**Calculated minimum optical phonon frequency, mean nearest-neighbour distance, maximum zone-centre phonon frequency without LO shift and bulk modulus of crystals that contain antimony**

This table holds the minimum optical phonon frequency, mean nearest-neighbour distance, maximum zone-centre phonon frequency without LO shift and bulk modulus for 11 crystals that contain antimony. None of it is measured: the numbers were computed with PBEsol, using VASP.

| crystal | min. optical phonon at Γ (cm⁻¹) | mean nearest-neighbour distance (Å) | max. phonon at Γ, no LO shift (cm⁻¹) | bulk modulus (GPa) |
|---|---|---|---|---|
| BaSbBr (Fdd2) | 28.79 | 3.072 | 112.7 | 27.5 |
| Sb4Te5Se (C2/m) | 38.65 | 3.001 | 172.4 | 37.3 |
| YPtSb (half-Heusler) | 132.33 | 2.827 | 185.7 | 110.5 |
| Cu3SbTe4 (Pm-3m) | 30.23 | 2.841 | 208.7 | 72.3 |
| Ga2SbAs (P3m1) | 40.33 | 2.508 | 249.5 | 58.1 |
| Mg2Sb (I4/mmm) | 62.85 | 2.944 | 260.9 | 49.2 |
| GaHgSbS (R3m) | 28.21 | 2.465 | 310.6 | 52.8 |
| LiMgPdSb (F-43m) | 100.13 | 2.802 | 327.9 | 80.8 |
| Li3Sb (P4/mmm) | 210.93 | 2.931 | 373.0 | 30.5 |
| Al2GaSbP2 (Imm2) | 67.06 | 2.430 | 412.9 | 72.7 |
| NaSbO2 (C2/c) | 68.44 | 2.072 | 580.5 | 40.5 |

The mean nearest-neighbour distance ranges from 2.072 Å for NaSbO2 up to 3.072 Å for BaSbBr. There is a rough trend in the table: a larger mean nearest-neighbour distance mostly comes with a lower maximum zone-centre phonon frequency without LO shift. For Li3Sb and Ga2SbAs the rule breaks down. The mean nearest-neighbour distance is 2.931 Å for Li3Sb and 2.508 Å for Ga2SbAs, while the maximum zone-centre phonon frequency without LO shift is 373.0 cm⁻¹ for Li3Sb and 249.5 cm⁻¹ for Ga2SbAs, so the maximum zone-centre phonon frequency without LO shift of Li3Sb is higher.